### Crystals of space group R3m: computed densities of states near the Fermi level

The table lists the densities of states near the Fermi level of 13 crystals of space group R3m, which we calculate with LDA in CP2K. The structures come from a prior relaxation with r2SCAN. The mean atomic mass does not come from the calculations. It follows from the formula.

```
crystal    mean atomic mass (u)  DOS within 0.2 eV of the Fermi level (states/eV per atom)
GaInSb2                  107.02                                                       0.04
AlGa4Sb4N                 80.69                                                       0.12
AlBAsN                    31.68                                                       0.14
GeSn5C4                   71.42                                                       0.16
AlGa4As4N                 61.96                                                       0.04
Si4C                      24.87                                                       0.10
AlBPN                     20.69                                                       0.16
Al3Cu3Ag                  54.21                                                       0.30
Si7Pb3                    81.82                                                       0.07
Cu3Ag3Sn2                 93.96                                                       0.22
Si7C3                     23.26                                                       0.17
GaInAsN                   68.37                                                       0.27
AlBSbN                    43.39                                                       0.15
```

For these crystals, knowing the density of states near the Fermi level tells us little about the mean atomic mass. The density of states near the Fermi level changes direction within the series AlBPN 0.16 states/eV per atom, AlBAsN 0.14 states/eV per atom, AlBSbN 0.15 states/eV per atom, in which one element descends its group.